Using SevenNet 0.13.0 with SevenNet-0, we computed the mean nearest-neighbour distance, density and formation energy of 10 crystals of space group P6_3mc that contain germanium. The table summarizes the results.

```
crystal,mean nearest-neighbour distance (Å),density (g/cm³),formation energy (eV/atom)
SiGeO4,1.632,2.383,-2.19
LaAuGe,2.822,9.284,-0.89
YAuGe,2.781,9.287,-0.86
LuAuGe,2.748,12.073,-0.79
ScAuGe,2.687,9.104,-0.75
CaGe2,2.726,4.260,-0.49
Si2GeC3,1.912,4.117,-0.04
SiGe,2.410,3.813,-0.01
GeC,1.991,5.767,0.41
CuGeSN,1.851,3.873,0.59
```

- The largest mean nearest-neighbour distance in the table belongs to LaAuGe (2.822 Å), the smallest to SiGeO4 (1.632 Å).
- Looking across the table, density and mean nearest-neighbour distance mostly move together, a higher density usually meaning a larger mean nearest-neighbour distance.
- Compare LuAuGe and LaAuGe: LuAuGe has the higher density, 12.073 g/cm³ against 9.284 g/cm³, yet its mean nearest-neighbour distance of 2.748 Å is smaller than the 2.822 Å found for LaAuGe.
- SiGe and CuGeSN have nearly the same density (3.813 g/cm³ and 3.873 g/cm³) but clearly different mean nearest-neighbour distances (2.410 Å and 1.851 Å).